### Crystals that contain bismuth: elastic constant C11 and density

The table below lists the elastic constant C11 and density of 6 crystals that contain bismuth, all calculated with PBE in VASP.

```
crystal            C11 (GPa)  density (g/cm³)
La4BiSb (I4mm)          76.4              7.3
Zr2Co2BiSb (R3m)       216.9              9.0
InBi (wurtzite)         50.2              6.7
Ba2BiSbO6 (Fm-3m)      230.3              7.1
YBi (rock salt)        130.6              7.8
FeRu2Bi (Heusler)      239.7             12.1
```

- As a rule, though not always, a crystal with a higher density also has a higher elastic constant C11.
- YBi and Ba2BiSbO6 show that the rule can fail. The density is higher for YBi (7.8 g/cm³) than for Ba2BiSbO6 (7.1 g/cm³), whereas the elastic constant C11 is lower for YBi (130.6 GPa) than for Ba2BiSbO6 (230.3 GPa).
- The density ranges from 6.7 g/cm³ for InBi to 12.1 g/cm³ for FeRu2Bi.